The minimum optical phonon frequency, maximum zone-centre phonon frequency without LO shift and minimum direct gap of 16 crystals of space group R3m are given below. These values come from calculations with PBEsol in Quantum ESPRESSO 7.5. Note on the mass column: it comes from the formula alone, not from the calculations.

```
crystal   min. optical phonon at Γ (cm⁻¹)  max. phonon at Γ, no LO shift (cm⁻¹)  mean atomic mass (u)  minimum direct gap (eV)
Y2GaInN4                            23.68                                 588.1                 52.30                     1.17
Tl3BiSe3                            29.20                                 162.2                151.29                     0.62
Al5As4P                             51.92                                 433.9                 46.56                     1.95
BaSrIN                              57.29                                 347.2                 91.46                     1.51
BaSrAsI                             57.32                                 146.4                106.69                     1.26
BaSrPI                              58.90                                 216.6                 95.71                     1.32
MgPbTeSe                            65.52                                 204.0                109.52                     0.90
BaHfN2                              68.28                                 777.2                 85.96                     2.28
Sc2ZnO4                             91.51                                 660.2                 31.33                     2.98
YGaN2                               95.86                                 645.4                 46.66                     1.42
ZrGeC2                              96.86                                 690.7                 46.97                     1.11
SrCaNF                             120.21                                 453.0                 40.18                     1.89
YAlN2                              130.40                                 707.6                 35.98                     2.49
YScAl2N4                           130.87                                 706.2                 30.48                     1.18
AlN                                136.23                                 845.4                 20.49                     4.05
MgSiN2                             198.33                                1047.4                 20.10                     1.57
```

For MgSiN2 the maximum zone-centre phonon frequency without LO shift is 1047.4 cm⁻¹, the highest value in the table. For BaSrAsI it is 146.4 cm⁻¹, the lowest value. Next we compare the mean atomic mass with the maximum zone-centre phonon frequency without LO shift. Crystals with a higher mean atomic mass mostly have a lower maximum zone-centre phonon frequency without LO shift. An example against the trend is BaHfN2 compared with SrCaNF. With 85.96 u against 40.18 u, BaHfN2 has the higher mean atomic mass. Its maximum zone-centre phonon frequency without LO shift, however, is higher: 777.2 cm⁻¹ against 453.0 cm⁻¹.